This table holds calculated formation energy and volume per atom for 10 crystals that contain aluminium. The calculations used BEEF-vdW and were run in VASP 6.6.1. The mean atomic mass needs no calculation. It is fixed by the formula.

| crystal | formation energy (eV/atom) | volume per atom (Å³) | mean atomic mass (u) |
|---|---|---|---|
| AlPt3 (I4/mcm) | -0.6752 | 15.323 | 153.1 |
| AlAgSnTe4 (I-4) | -0.2672 | 35.449 | 109.1 |
| TaAlRu2 (Heusler) | -0.7441 | 14.852 | 102.5 |
| Al2SbAs (P-6m2) | -0.0417 | 21.328 | 62.7 |
| Al7Ni5Pt2 (P2/m) | -0.7342 | 12.967 | 62.3 |
| Al4CuIr (Pmmn) | -0.4093 | 16.831 | 60.6 |
| AlFe (CsCl type) | -0.3251 | 11.905 | 41.4 |
| Al2Cu (antifluorite) | -0.1365 | 16.247 | 39.2 |
| TiAl3 (Cu3Au type) | -0.3858 | 15.668 | 32.2 |
| Al2O3 (Cmcm) | -2.7904 | 8.470 | 20.4 |

A larger volume per atom tends to go with a higher formation energy. This is a tendency, not a strict rule. An exception: AlPt3 has a larger volume per atom than AlFe (15.323 Å³ against 11.905 Å³), yet its formation energy of -0.6752 eV/atom is lower than the -0.3251 eV/atom of AlFe. The formation energy ranges from -2.7904 eV/atom for Al2O3 to -0.0417 eV/atom for Al2SbAs.